Change in volume per atom, substitution energy and distance to the site's neighbours for a set of point defects in crystals that contain selenium

The table below lists the change in volume per atom, substitution energy and distance to the site's neighbours of 11 point defects in crystals that contain selenium, calculated with PET-MAD-S 1.6 in UPET.

| crystal | crystal structure | defect | change in volume (%) | substitution energy (eV) | mean distance to neighbours (Å) |
|---|---|---|---|---|---|
| SnPbSeS | R3m | Al-doped, cell of 28 atoms | −1.104 | −0.66 | 2.58 |
| Pb3SeS2 | P-3m1 | As-doped, cell of 24 atoms | 0.335 | 1.46 | 2.99 |
| Ga2Se3 | Cc | I-doped, cell of 50 atoms | 1.651 | 0.73 | 2.80 |
| ScInSe2 | R3m | Sb-doped, cell of 52 atoms | 2.201 | 1.96 | 3.03 |
| ZnCdSeS | P3m1 | Cl-doped, cell of 36 atoms | 1.826 | 0.22 | 2.77 |
| CdSnSe2 | P4/mmm | In-doped, cell of 32 atoms | 0.947 | 0.08 | 3.09 |
| Cd3Hg3Se5S | P3m1 | Br-doped, cell of 36 atoms | 0.775 | −0.31 | 2.93 |
| Cd3HgSe4 | P3m1 | Al-doped, cell of 32 atoms | −1.167 | −0.44 | 2.46 |
| Ag3SbSe3 | R3c | Cd-doped, cell of 28 atoms | 0.315 | −0.20 | 2.58 |
| Zn4Cd2SeS5 | P3m1 | Ag-doped, cell of 36 atoms | −0.762 | 1.53 | 2.55 |
| CuRh2Se4 | spinel | Bi-doped, cell of 28 atoms | 1.536 | 1.04 | 2.67 |

The smallest distance to the site's neighbours belongs to Al-doped Cd3HgSe4, at 2.46 Å. The largest belongs to In-doped CdSnSe2, at 3.09 Å. Crystals with a larger change in volume per atom mostly have a larger distance to the site's neighbours as well. Cl-doped ZnCdSeS and As-doped Pb3SeS2 go against this. The change in volume per atom of Cl-doped ZnCdSeS is larger (1.826 % against 0.335 %), but its distance to the site's neighbours is smaller than that of As-doped Pb3SeS2 (2.77 Å against 2.99 Å). Of I-doped Ga2Se3 and In-doped CdSnSe2, I-doped Ga2Se3 has the larger change in volume per atom, 1.651 % to 0.947 %, and still its distance to the site's neighbours (2.80 Å) is smaller than that of In-doped CdSnSe2 (3.09 Å). So this pair breaks the tendency too. These are neutral defects, and the energies count atoms as exchanged with the pure elements.